Using VASP 6.6.1 with r2SCAN, the mean nearest-neighbour distance and formation energy of 12 crystals that contain carbon were calculated, and they are listed in the following table. The mean atomic mass was not calculated with the method above. It follows from the chemical formula.

| crystal | structure | mean atomic mass (u) | mean nearest-neighbour distance (Å) | formation energy (eV/atom) |
|---|---|---|---|---|
| BaMgC2O6 | R-3m | 28.17 | 1.529 | -2.36 |
| Ge5SnC6 | Cm | 46.16 | 1.986 | 0.42 |
| Ti5SiC6 | P31m | 28.29 | 2.004 | -0.58 |
| Nb2V3WC3 | R3 | 62.06 | 2.074 | -0.50 |
| Nb3Al3C5 | P6_3/mmc | 38.16 | 2.089 | -0.44 |
| NbSbC2 | P6_3mc | 59.67 | 2.103 | 0.58 |
| Hf4CN2 | I4/mmm | 107.71 | 2.235 | -1.50 |
| Zr3Ta4C7 | R3m | 77.25 | 2.265 | -0.90 |
| TaNb5C6 | Amm2 | 59.80 | 2.267 | -0.27 |
| Zr3Ge2PbC2 | Cmm2 | 81.27 | 2.280 | 0.04 |
| Zr3C | P6_322 | 71.42 | 2.306 | -0.48 |
| Hf3AlC | Cmcm | 114.89 | 2.391 | -0.72 |

The largest mean nearest-neighbour distance belongs to Hf3AlC, at 2.391 Å, while BaMgC2O6 has the smallest, at 1.529 Å. The mean nearest-neighbour distance and the mean atomic mass tend to rise together: a larger mean nearest-neighbour distance usually goes with a higher mean atomic mass. Zr3C goes against this tendency: its mean nearest-neighbour distance is larger than that of Hf4CN2 (2.306 Å against 2.235 Å), yet its mean atomic mass is lower (71.42 u against 107.71 u). Although Hf4CN2 and TaNb5C6 are close in mean nearest-neighbour distance (2.235 Å against 2.267 Å), their mean atomic masses are clearly apart: 107.71 u for Hf4CN2 and 59.80 u for TaNb5C6.